The numbers in this table are calculated, not measured: band gaps for 9 crystals of space group Imm2, from HSE06@PBE runs in GPAW. The structures used here were relaxed with PBEsol first. The column for mean atomic mass is just taken from the formula, no calculation involved.

```
crystal       mean atomic mass (u)  band gap (eV)
Al2Ga3Sb5                     87.2          1.093
B3SbAsP                       43.3          1.178
Zn2HgSe3                      94.7          1.296
Al3Sb2P                       59.2          1.489
Al2InSb3                      89.0          1.493
Al2InAs3                      65.6          1.813
AlGaInP3                      50.7          2.218
Al2InP3                       43.6          2.220
Nb2Sn2Pb4O13                  69.5          2.463
```

Of all crystals in the table, Nb2Sn2Pb4O13 has the largest band gap (2.463 eV) and Al2Ga3Sb5 the smallest band gap (1.093 eV). Band gap and mean atomic mass look unrelated in this set, at least as far as we can tell from the table.